Mean nearest-neighbour distance and formation energy, calculated for crystals that contain aluminium

The table lists the mean nearest-neighbour distance and formation energy of 15 crystals that contain aluminium, calculated with PET-OMat-S in UPET.

```
crystal,structure,mean nearest-neighbour distance (Å),formation energy (eV/atom)
Ti8Al4CN3,P-3m1,2.28,-1.084
Al4RhIr3,Im-3m,2.61,-0.989
Al4NiPt3,R3,2.53,-0.949
Sc3Al3Ga2Pt,P-62m,2.68,-0.829
Li2AlGaTe4,I-4,2.68,-0.684
ScAl2In3N6,P31m,2.00,-0.682
Al3CoNiCu,Amm2,2.49,-0.492
AlGaIn2P4,Pm,2.43,-0.356
AlIn2AsP2,Imm2,2.46,-0.342
AlGaIn2As4,R3m,2.53,-0.293
Mn2AlAs,P2_1,2.41,-0.217
La3Al,P6_3/mmc,3.30,-0.199
TiAl2,P-3m1,2.83,-0.163
Zr4Hf8AlGa3,Fmm2,3.02,-0.150
MgAl3B8,C2/m,1.95,-0.074
```

Of all the entries, La3Al has the largest mean nearest-neighbour distance, at 3.30 Å. The smallest mean nearest-neighbour distance, 1.95 Å, is found for MgAl3B8. The mean nearest-neighbour distance does not follow the formation energy in any clear way here. With formation energy values of −0.684 eV/atom and −0.682 eV/atom, Li2AlGaTe4 and ScAl2In3N6 are nearly matched, while their mean nearest-neighbour distance values of 2.68 Å and 2.00 Å are not.